This section reports calculated values of the c-axis product of resistivity and mean free path and formation energy for 13 crystals of two elements. All calculations were carried out in VASP at the PBEsol level.

```
crystal,c-axis product of resistivity and mean free path (×10⁻¹⁶ Ω m²),formation energy (eV/atom)
Al2Ru (P4/mmm),12.8,-0.469
Ti2Al (P6_3/mmc),9.6,-0.313
NbMo (CsCl type),6.2,-0.128
Nb3In (P4/mmm),19.2,-0.047
FeNi (R-3m),9.3,0.013
AgSn3 (P-6m2),12.1,0.021
Ta3Cu2 (I4/mmm),19.7,0.041
AgSn3 (P-3m1),12.7,0.049
NiW (P4/mmm),11.1,0.053
Ni2Rh (CdI2 type),5.2,0.073
Co3Pd (P-6m2),7.5,0.086
Zn3In2 (R-3m),10.4,0.096
CuMo (P4/nmm),12.5,0.249
```

The crystals Ta3Cu2 and Ni2Rh mark the two ends of the range in c-axis product of resistivity and mean free path, with 19.7 ×10⁻¹⁶ Ω m² and 5.2 ×10⁻¹⁶ Ω m², respectively. No clear relation between formation energy and c-axis product of resistivity and mean free path can be seen in this table.